For 8 crystals that contain titanium, the net spin moment per atom, formation energy and mean nearest-neighbour distance were calculated with PBE, using the unnamed code. The results are given in the table below.

```
crystal      structure  net moment per atom (μB)  formation energy (eV/atom)  mean nearest-neighbour distance (Å)
TiNb2Mn3P6       P-31m                     0.535                      -0.779                               2.3902
Li2TiCoO4          P-1                     0.375                      -2.096                               1.9771
Ti2GeO4         spinel                     0.233                      -2.203                               2.0861
HfTiMoO6          Imm2                     0.222                      -2.564                               2.1212
TiTaO4            Cmmm                     0.125                      -2.842                               2.0159
YTiAl2O6         I-42m                     0.100                      -2.907                               1.9489
Ti3Co3Si2Ge        P-6                     0.043                      -0.733                               2.4209
TiNbPb2O6       P4/mmm                     0.010                      -2.146                               2.1561
```

Among these crystals, the mean nearest-neighbour distance of Ti3Co3Si2Ge is the largest, at 2.4209 Å. That of YTiAl2O6 is the smallest, at 1.9489 Å. In most cases, the crystals with a higher formation energy are also those with a larger mean nearest-neighbour distance. The tendency does not hold for every pair. For Li2TiCoO4, the formation energy is higher than for HfTiMoO6 (-2.096 eV/atom and -2.564 eV/atom), but the mean nearest-neighbour distance is smaller (1.9771 Å and 2.1212 Å).